Calculated with PBEsol in VASP 6.6.1: volume per atom, maximum zone-centre phonon frequency without LO shift, bulk modulus and shear modulus for 15 crystals of space group P3m1.

\begin{tabular}{lrrrr}
\hline
crystal & volume per atom (Å³) & max. phonon at Γ, no LO shift (cm⁻¹) & bulk modulus (GPa) & shear modulus (GPa) \\
\hline
GaB2Sb3 & 21.0 & 574 & 78 & 45 \\
In6As5P & 27.8 & 306 & 57 & 26 \\
WMoSiC & 12.4 & 616 & 288 & 170 \\
SrMg2AsP & 23.7 & 294 & 54 & 40 \\
MgSnPbTe3 & 30.2 & 196 & 47 & 24 \\
Zn2HgTe2S & 27.1 & 264 & 51 & 19 \\
Si5Ge & 20.4 & 498 & 90 & 60 \\
ZrHfAsC & 15.8 & 533 & 170 & 47 \\
Si5Pb & 22.7 & 469 & 72 & 36 \\
MgHgTe2 & 34.0 & 243 & 39 & 12 \\
AlGa3PN3 & 13.0 & 704 & 146 & 80 \\
Al2BP3 & 17.5 & 704 & 98 & 55 \\
AlIn2As3 & 26.4 & 349 & 61 & 30 \\
Mg3HgSe2S2 & 25.0 & 361 & 53 & 16 \\
Al3BAs2P2 & 19.4 & 673 & 87 & 47 \\
\hline
\end{tabular}

- Maximum zone-centre phonon frequency without LO shift averages 234 cm⁻¹ over the 3 crystals that contain tellurium and 507 cm⁻¹ over the remaining ones.
- A larger volume per atom generally goes with a lower maximum zone-centre phonon frequency without LO shift here, though not in every case.
- Compare Al2BP3 and WMoSiC. Al2BP3 has a larger volume per atom (17.5 Å³ vs 12.4 Å³), but its maximum zone-centre phonon frequency without LO shift is higher: 704 cm⁻¹ vs 616 cm⁻¹.